Computed values of ionisation energy, band gap and electron affinity for sheets that contain sulfur

Listed below are the calculated ionisation energy, band gap and electron affinity of 8 sheets that contain sulfur. All values come from PBEsol+D3 calculations carried out in SIESTA 5.4.2.

<table>
<tr><th>crystal</th><th>form</th><th>ionisation energy (eV)</th><th>band gap (eV)</th><th>electron affinity (eV)</th></tr>
<tr><td>Bi2S3</td><td>single layer</td><td>6.390</td><td>1.1</td><td>5.29</td></tr>
<tr><td>SnS2</td><td>3 layers</td><td>6.392</td><td>1.2</td><td>5.22</td></tr>
<tr><td>In4Se3S</td><td>2 layers</td><td>5.705</td><td>1.2</td><td>4.53</td></tr>
<tr><td>In3Se2S</td><td>single layer</td><td>6.080</td><td>1.9</td><td>4.21</td></tr>
<tr><td>Al2SeS</td><td>2 layers</td><td>5.718</td><td>1.6</td><td>4.11</td></tr>
<tr><td>InS</td><td>2 layers</td><td>5.776</td><td>1.9</td><td>3.88</td></tr>
<tr><td>As2S3</td><td>single layer</td><td>5.524</td><td>1.8</td><td>3.73</td></tr>
<tr><td>GaS</td><td>single layer</td><td>6.162</td><td>2.6</td><td>3.58</td></tr>
</table>

The largest band gap in the table belongs to GaS, at 2.6 eV, and the smallest to Bi2S3, at 1.1 eV. In most cases, the crystals with a larger electron affinity are those with a smaller band gap. One exception concerns In3Se2S and As2S3. The electron affinity is larger for In3Se2S (4.21 eV) than for As2S3 (3.73 eV), while the band gap of In3Se2S, at 1.9 eV, is larger than that of As2S3, at 1.8 eV.